Degree of spin polarisation near the Fermi level, Fermi velocity and maximum atomic spin moment of crystals that contain cobalt

We calculated the degree of spin polarisation near the Fermi level, Fermi velocity and maximum atomic spin moment of 10 crystals that contain cobalt with r2SCAN, using the unnamed plane-wave code, and list them in the table. The geometries were taken from an earlier relaxation with PBE, a method different from the one used here.

| crystal | degree of spin polarisation (%) | mean Fermi velocity (×10⁵ m/s) | max. spin moment of an atom (μB) |
|---|---|---|---|
| MnCo3 (Cmmm) | 54.73 | 3.7 | 3.111 |
| Fe2CoPt (Immm) | 61.72 | 3.9 | 3.066 |
| Fe2CoNi (Cm) | 60.55 | 3.6 | 2.930 |
| FeCoNi (P3m1) | 71.77 | 3.1 | 2.889 |
| FeCo (Cmmm) | 48.41 | 5.6 | 2.888 |
| CoNiPt (P3m1) | 68.41 | 3.7 | 2.103 |
| CrCo2Si (Heusler) | 99.92 | 2.5 | 2.073 |
| Co3Ir (R-3m) | 66.86 | 3.9 | 2.070 |
| CoNi2Pt (C2/m) | 70.33 | 3.1 | 2.045 |
| TiCo (CsCl type) | 67.08 | 4.1 | 1.401 |

The highest Fermi velocity belongs to FeCo (5.6 ×10⁵ m/s) and the lowest to CrCo2Si (2.5 ×10⁵ m/s). The degree of spin polarisation near the Fermi level and the Fermi velocity largely run against each other: a higher degree of spin polarisation near the Fermi level usually comes with a lower Fermi velocity. TiCo and MnCo3 provide a counterexample. The degree of spin polarisation near the Fermi level of TiCo is higher (67.08 % against 54.73 %), but the Fermi velocity of TiCo is higher (4.1 ×10⁵ m/s against 3.7 ×10⁵ m/s).